### Calculated mean nearest-neighbour distance and density of states near the Fermi level of films with (001) faces

We consider here 8 films with (001) faces, whose mean nearest-neighbour distance and density of states near the Fermi level were computed with LDA in SIESTA and are listed in the table that follows.

\begin{tabular}{lrrrr}
\hline
crystal & crystal structure & film & mean nearest-neighbour distance (Å) & DOS within 0.2 eV of the Fermi level (states/eV per atom) \\
\hline
VNi2(001) & Immm & 3.8 Å & 2.44 & 1.99 \\
MoB(001) & Cmcm & 9.2 Å & 2.03 & 0.64 \\
MgAl2Cu(001) & – & 14 Å, Al at the surface & 2.51 & 0.35 \\
Co3Se4(001) & C2/m & 5.3 Å & 2.20 & 0.99 \\
Ti3Nb2Ge10(001) & – & 11 Å, Nb at the surface & 2.61 & 0.83 \\
Zr2NiPt(001) & – & 8 Å, Pt at the surface & 2.60 & 0.91 \\
TiSi2(001) & Fddd & 6.4 Å & 2.52 & 0.86 \\
TiGe2(001) & – & 11 Å, Ti at the surface & 2.60 & 0.73 \\
\hline
\end{tabular}

Knowing the mean nearest-neighbour distance of a crystal in this set would tell one little about its density of states near the Fermi level. Of the crystals in the table, VNi2(001) has the highest density of states near the Fermi level, at 1.99 states/eV per atom, and MgAl2Cu(001) the lowest, at 0.35 states/eV per atom.